The table lists the lattice parameter c and mean nearest-neighbour distance of 10 crystals of space group P2/c, calculated with CHGNet 0.3.0 in the chgnet package. Unlike the other columns, the mean atomic mass follows directly from the formula.

| crystal | c (Å) | mean nearest-neighbour distance (Å) | mean atomic mass (u) |
|---|---|---|---|
| ZnSeO4 | 4.84 | 1.81 | 34.7 |
| TiVSi4 | 5.88 | 2.51 | 35.2 |
| NbFeO4 | 5.07 | 1.95 | 35.5 |
| ZnTeO4 | 5.13 | 1.95 | 42.8 |
| NbInO4 | 5.24 | 1.98 | 45.3 |
| TaAlO4 | 4.93 | 1.91 | 45.3 |
| NiWO4 | 5.03 | 1.92 | 51.1 |
| ZnWO4 | 5.05 | 1.92 | 52.2 |
| YTaO4 | 5.37 | 1.99 | 55.6 |
| LuTaO4 | 5.25 | 1.98 | 70.0 |

In most pairs of crystals, the one with the larger mean nearest-neighbour distance also has the larger lattice parameter c. The lattice parameter c peaks at 5.88 Å for TiVSi4 and bottoms out at 4.84 Å for ZnSeO4.